## Calculated volume per atom, c-axis product of resistivity and mean free path, c-axis Drude plasma energy and Fermi velocity of crystals that contain carbon

The following table contains the volume per atom, c-axis product of resistivity and mean free path, c-axis Drude plasma energy and Fermi velocity of 10 crystals that contain carbon. These values were obtained by calculation with r2SCAN, run in the unnamed plane-wave code.

```json
[
  {"crystal": "AlWAsC", "structure": "P3m1", "volume per atom (Å³)": 16.0, "c-axis product of resistivity and mean free path (×10⁻¹⁶ Ω m²)": 4.7, "c-axis Drude plasma energy (eV)": 8.717, "mean Fermi velocity (×10⁵ m/s)": 6.4},
  {"crystal": "Hf2CN", "structure": "P-3m1", "volume per atom (Å³)": 12.1, "c-axis product of resistivity and mean free path (×10⁻¹⁶ Ω m²)": 8.3, "c-axis Drude plasma energy (eV)": 5.811, "mean Fermi velocity (×10⁵ m/s)": 5.8},
  {"crystal": "HfTaC2", "structure": "R-3m", "volume per atom (Å³)": 11.7, "c-axis product of resistivity and mean free path (×10⁻¹⁶ Ω m²)": 9.9, "c-axis Drude plasma energy (eV)": 6.587, "mean Fermi velocity (×10⁵ m/s)": 7.9},
  {"crystal": "Mo2GeC", "structure": "P-6m2", "volume per atom (Å³)": 12.9, "c-axis product of resistivity and mean free path (×10⁻¹⁶ Ω m²)": 10.0, "c-axis Drude plasma energy (eV)": 5.079, "mean Fermi velocity (×10⁵ m/s)": 4.6},
  {"crystal": "Hf2C", "structure": "CdI2 type", "volume per atom (Å³)": 16.5, "c-axis product of resistivity and mean free path (×10⁻¹⁶ Ω m²)": 24.6, "c-axis Drude plasma energy (eV)": 2.930, "mean Fermi velocity (×10⁵ m/s)": 3.6},
  {"crystal": "Mo2AlC", "structure": "P-6m2", "volume per atom (Å³)": 13.1, "c-axis product of resistivity and mean free path (×10⁻¹⁶ Ω m²)": 30.1, "c-axis Drude plasma energy (eV)": 2.453, "mean Fermi velocity (×10⁵ m/s)": 3.7},
  {"crystal": "Nb2GaC", "structure": "R3m", "volume per atom (Å³)": 14.4, "c-axis product of resistivity and mean free path (×10⁻¹⁶ Ω m²)": 37.3, "c-axis Drude plasma energy (eV)": 2.437, "mean Fermi velocity (×10⁵ m/s)": 5.0},
  {"crystal": "TaMoCN", "structure": "R3m", "volume per atom (Å³)": 10.8, "c-axis product of resistivity and mean free path (×10⁻¹⁶ Ω m²)": 39.1, "c-axis Drude plasma energy (eV)": 2.472, "mean Fermi velocity (×10⁵ m/s)": 5.8},
  {"crystal": "VWCN", "structure": "P3m1", "volume per atom (Å³)": 9.6, "c-axis product of resistivity and mean free path (×10⁻¹⁶ Ω m²)": 44.2, "c-axis Drude plasma energy (eV)": 1.825, "mean Fermi velocity (×10⁵ m/s)": 3.0},
  {"crystal": "Sc2C", "structure": "R-3m", "volume per atom (Å³)": 17.7, "c-axis product of resistivity and mean free path (×10⁻¹⁶ Ω m²)": 220.4, "c-axis Drude plasma energy (eV)": 0.674, "mean Fermi velocity (×10⁵ m/s)": 1.9}
]
```

A higher Fermi velocity was usually found in the crystals whose c-axis Drude plasma energy was higher. One exception was Hf2C, whose c-axis Drude plasma energy of 2.930 eV was higher than the 2.437 eV of Nb2GaC, while its Fermi velocity, 3.6 ×10⁵ m/s, was lower than that of Nb2GaC, 5.0 ×10⁵ m/s. A further exception was Mo2GeC: its c-axis Drude plasma energy of 5.079 eV was higher than that of TaMoCN (2.472 eV), yet its Fermi velocity (4.6 ×10⁵ m/s) was lower than the 5.8 ×10⁵ m/s found for TaMoCN. The highest Fermi velocity in the table was that of HfTaC2 (7.9 ×10⁵ m/s), and the lowest was that of Sc2C (1.9 ×10⁵ m/s).